## Screening of crystals of space group I4/m by density and mean nearest-neighbour distance

For this screening we calculated the density and mean nearest-neighbour distance of 11 crystals of space group I4/m using PET-OMat-S as implemented in UPET, and the results are collected in the table. One column, the mean atomic mass, is simply worked out from the formula rather than calculated.

```
crystal	density (g/cm³)	mean nearest-neighbour distance (Å)	mean atomic mass (u)
YSc4N5	4.6	2.2339	34
Ga2Te5	5.4	2.7348	111
Nb5S4	6.2	2.5390	66
Al4W	6.3	2.6695	58
Sr2TaGaO6	6.8	2.1282	52
Sr2VIrO6	7.0	2.0678	51
Nb5Se4	7.5	2.6728	87
Nb5Te4	7.9	2.8534	108
MgMoPb2O6	8.1	2.0952	63
Mo5As4	8.4	2.5315	87
Ta5As4	11.9	2.6521	134
```

Crystals with a higher mean atomic mass mostly have a larger mean nearest-neighbour distance as well, though the trend is not strict. Not every crystal fits, though. Mo5As4 has a mean atomic mass of 87 u against 58 u for Al4W, but its mean nearest-neighbour distance, at 2.5315 Å, is smaller than the 2.6695 Å of Al4W. MgMoPb2O6 does not follow the tendency either. Its mean atomic mass of 63 u is higher than the 34 u of YSc4N5, while its mean nearest-neighbour distance of 2.0952 Å is smaller than that of YSc4N5, which is 2.2339 Å. Moving down a group changes the mean nearest-neighbour distance in a steady upward way here: Nb5S4 2.5390 Å, Nb5Se4 2.6728 Å, Nb5Te4 2.8534 Å.